This table collects calculated band gap on the k-point mesh and net spin moment per atom for 7 crystals of space group C2/m, obtained with PBE+U in VASP. Gaps under 0.1 eV are given as zero. The mean atomic mass is fixed by the formula of each crystal.

```json
[
  {"crystal": "BaYMn2O6", "mean atomic mass (u)": 43, "gap on the k-point mesh (eV)": 0.00, "net moment per atom (μB)": 0.70},
  {"crystal": "K2Ti7Mn2O19", "mean atomic mass (u)": 28, "gap on the k-point mesh (eV)": 0.52, "net moment per atom (μB)": 0.00},
  {"crystal": "Ba2NiAs2O8", "mean atomic mass (u)": 47, "gap on the k-point mesh (eV)": 2.70, "net moment per atom (μB)": 0.15},
  {"crystal": "LiZr2MnF11", "mean atomic mass (u)": 30, "gap on the k-point mesh (eV)": 4.20, "net moment per atom (μB)": 0.33},
  {"crystal": "RbK2FeO3", "mean atomic mass (u)": 38, "gap on the k-point mesh (eV)": 2.30, "net moment per atom (μB)": 0.00},
  {"crystal": "Mn3Zn2O8", "mean atomic mass (u)": 33, "gap on the k-point mesh (eV)": 1.19, "net moment per atom (μB)": 0.69},
  {"crystal": "Na3Ni2SbO6", "mean atomic mass (u)": 34, "gap on the k-point mesh (eV)": 2.36, "net moment per atom (μB)": 0.33}
]
```

For the 4 crystals that contain manganese, the mean net spin moment per atom is 0.43 μB, against 0.16 μB for the rest. In this set, the band gap on the k-point mesh does not follow the net spin moment per atom in any clear way.